The table below lists the substitution energy, maximum atomic spin moment and gap between filled and empty levels of 7 point defects in crystals that contain selenium. All values were calculated with PBEsol in SIESTA.

| crystal | crystal structure | defect | substitution energy (eV) | max. spin moment of an atom (μB) | gap between filled and empty levels (eV) |
|---|---|---|---|---|---|
| K3SbSe4 | R3c | P-doped, cell of 32 atoms | 2.40 | 0.654 | 0.00 |
| Ga4Se3S | – | Cd-doped, sheet, cell of 32 atoms | 1.40 | 0.184 | 0.11 |
| Mg3Se2S | Imm2 | Cu-doped, cell of 30 atoms | 3.43 | 0.322 | 0.00 |
| Mg4Te3Se | P-4m2 | As-doped, cell of 32 atoms | 2.67 | 0.549 | 0.30 |
| Na3CaYSe4 | P-43m | Pb-doped, cell of 36 atoms | 4.31 | 0.160 | 0.10 |
| Sr3CaSe4 | Pm-3m | Ag-doped, cell of 32 atoms | 5.62 | 0.175 | 0.00 |
| CdCu2SnSe4 | I-42m | V-doped, cell of 32 atoms | −0.02 | 1.355 | 0.00 |

There is a tendency here: a higher substitution energy usually goes along with a smaller maximum atomic spin moment. As-doped Mg4Te3Se and Cd-doped Ga4Se3S go against this. With 2.67 eV, As-doped Mg4Te3Se has the higher substitution energy (for Cd-doped Ga4Se3S it is 1.40 eV), but the maximum atomic spin moment of As-doped Mg4Te3Se, 0.549 μB, is larger than that of Cd-doped Ga4Se3S, 0.184 μB. Of all the crystals in the table, V-doped CdCu2SnSe4 has the largest maximum atomic spin moment, 1.355 μB, and Pb-doped Na3CaYSe4 has the smallest, 0.160 μB. All defects here are neutral, and their energies are for atoms exchanged with the pure elements.